**Table of minimum direct gaps for crystals that contain phosphorus**

The table lists 9 crystals that contain phosphorus together with their minimum direct gaps, calculated with LDA in GPAW 26.7.0. The structures used here are those obtained earlier by relaxation with PBE. The column of mean atomic masses does not derive from the calculations. It follows from the composition given by the formula.

<table>
<tr><th>crystal</th><th>structure</th><th>minimum direct gap (eV)</th><th>mean atomic mass (u)</th></tr>
<tr><td>Al3In3As5P</td><td>P3m1</td><td>0.297</td><td>69</td></tr>
<tr><td>Ga3In2As2P3</td><td>Cm</td><td>0.278</td><td>68</td></tr>
<tr><td>Ga2InP3</td><td>Cm</td><td>0.611</td><td>58</td></tr>
<tr><td>Ga4AsP3</td><td>P-43m</td><td>1.019</td><td>56</td></tr>
<tr><td>Al2GaAs2P</td><td>Imm2</td><td>1.351</td><td>51</td></tr>
<tr><td>Ca6SbPCl6</td><td>P4/mmm</td><td>1.627</td><td>43</td></tr>
<tr><td>AlGa2P3</td><td>P3m1</td><td>1.623</td><td>43</td></tr>
<tr><td>Sb2AsPO8</td><td>C2</td><td>3.489</td><td>40</td></tr>
<tr><td>B6P</td><td>R-3m</td><td>2.453</td><td>14</td></tr>
</table>

A higher mean atomic mass goes, as a rule, with a smaller minimum direct gap. Of Al3In3As5P and Ga3In2As2P3, it is Al3In3As5P that has the higher mean atomic mass (69 u, against 68 u for Ga3In2As2P3). Its minimum direct gap, however, is larger: 0.297 eV against 0.278 eV. The minimum direct gap ranges from 0.278 eV for Ga3In2As2P3 to 3.489 eV for Sb2AsPO8.